## A table of calculated volume per atom and Fermi velocity for crystals that contain boron

Using CP2K and rev-vdW-DF2, we determined the volume per atom and Fermi velocity of 12 crystals that contain boron. The table summarizes these results. The column for mean atomic mass followed from the composition alone and did not depend on the calculations.

| crystal | structure | volume per atom (Å³) | mean atomic mass (u) | mean Fermi velocity (×10⁵ m/s) |
|---|---|---|---|---|
| AlBSeC | P3m1 | 12.565 | 32 | 9.5 |
| B2PN | R-3m | 7.877 | 17 | 9.4 |
| MgB2 | P6/mmm | 9.700 | 15 | 8.6 |
| TaB2 | P6/mmm | 9.114 | 68 | 8.6 |
| HfTaB2 | P4/mmm | 12.854 | 95 | 7.7 |
| LuB2 | P6/mmm | 10.999 | 66 | 6.8 |
| MoB2 | P6/mmm | 8.834 | 39 | 6.4 |
| YB2 | P6/mmm | 12.056 | 37 | 6.0 |
| ScB2 | P6/mmm | 9.936 | 22 | 5.9 |
| ZrWBC | R3m | 11.909 | 74 | 4.6 |
| B2SbN | P3m1 | 12.368 | 39 | 4.0 |
| CoB | Cmcm | 7.756 | 35 | 3.2 |

The calculations placed AlBSeC at the top of the range in Fermi velocity, with 9.5 ×10⁵ m/s, and CoB at the bottom, with 3.2 ×10⁵ m/s. Within this set of crystals, the mean atomic mass showed no clear dependence on the Fermi velocity.